For 7 point defects in crystals that contain bromine, change in volume per atom and distance to the site's neighbours were calculated with SevenNet-0 in SevenNet 0.13.0 and are tabulated below.

<table>
<tr><th>crystal</th><th>crystal structure</th><th>defect</th><th>change in volume (%)</th><th>mean distance to neighbours (Å)</th></tr>
<tr><td>K2IBr</td><td>P4/mmm</td><td>Te-doped, cell of 32 atoms</td><td>-0.20</td><td>3.6340</td></tr>
<tr><td>Na6BrClO2</td><td>Fm-3m</td><td>S-doped, cell of 40 atoms</td><td>0.56</td><td>3.0861</td></tr>
<tr><td>K2BrCl</td><td>R-3m</td><td>O-doped, cell of 28 atoms</td><td>-1.33</td><td>2.9147</td></tr>
<tr><td>Pb2BrClF2</td><td>P4mm</td><td>O-doped, cell of 24 atoms</td><td>3.07</td><td>2.8905</td></tr>
<tr><td>Cs3Sb2Br9</td><td>P-3m1</td><td>16.7% Mg</td><td>-2.15</td><td>2.7471</td></tr>
<tr><td>CdSbS2Br</td><td>C2/m</td><td>16.7% Se</td><td>-0.36</td><td>2.6690</td></tr>
<tr><td>Cs2PtBr6</td><td>Fm-3m</td><td>V-doped, cell of 36 atoms</td><td>0.30</td><td>2.4950</td></tr>
</table>

Across these crystals, the distance to the site's neighbours says little about the change in volume per atom. Similar distance to the site's neighbours, different change in volume per atom: O-doped K2BrCl has 2.9147 Å and -1.33 %, O-doped Pb2BrClF2 has 2.8905 Å and 3.07 %. The change in volume per atom spans from -2.15 % for Cs3Sb2Br9 with 16.7% Mg to 3.07 % for O-doped Pb2BrClF2.